For 8 crystals that contain tungsten, the density and volume per atom were calculated with PET-OMat-S+D3(BJ) using UPET, and the results are collected below. Unlike the other columns, the mean atomic mass is not computed but simply read off from the formula.

```json
[
  {"crystal": "W4Te3Se5", "structure": "P3m1", "mean atomic mass (u)": 126, "density (g/cm³)": 9.70, "volume per atom (Å³)": 21.577},
  {"crystal": "HfW2O8", "structure": "P-3m1", "mean atomic mass (u)": 61, "density (g/cm³)": 5.99, "volume per atom (Å³)": 16.997},
  {"crystal": "W2Mo2Te3S5", "structure": "Cm", "mean atomic mass (u)": 92, "density (g/cm³)": 7.30, "volume per atom (Å³)": 20.892},
  {"crystal": "WTeSe", "structure": "R3m", "mean atomic mass (u)": 130, "density (g/cm³)": 9.75, "volume per atom (Å³)": 22.162},
  {"crystal": "GaCuW2O8", "structure": "P2", "mean atomic mass (u)": 52, "density (g/cm³)": 7.89, "volume per atom (Å³)": 11.026},
  {"crystal": "W3MoTe2Se3S3", "structure": "Pm", "mean atomic mass (u)": 103, "density (g/cm³)": 8.44, "volume per atom (Å³)": 20.268},
  {"crystal": "WMoSe4", "structure": "P-3m1", "mean atomic mass (u)": 99, "density (g/cm³)": 8.29, "volume per atom (Å³)": 19.888},
  {"crystal": "W2Se3S", "structure": "P3m1", "mean atomic mass (u)": 106, "density (g/cm³)": 9.11, "volume per atom (Å³)": 19.349}
]
```

The mean atomic mass mostly rises along with the volume per atom. W2Mo2Te3S5 does not fit this tendency. Its volume per atom is larger than that of W2Se3S (20.892 Å³ against 19.349 Å³), yet its mean atomic mass is lower (92 u against 106 u). The largest volume per atom belongs to WTeSe, and the smallest to GaCuW2O8.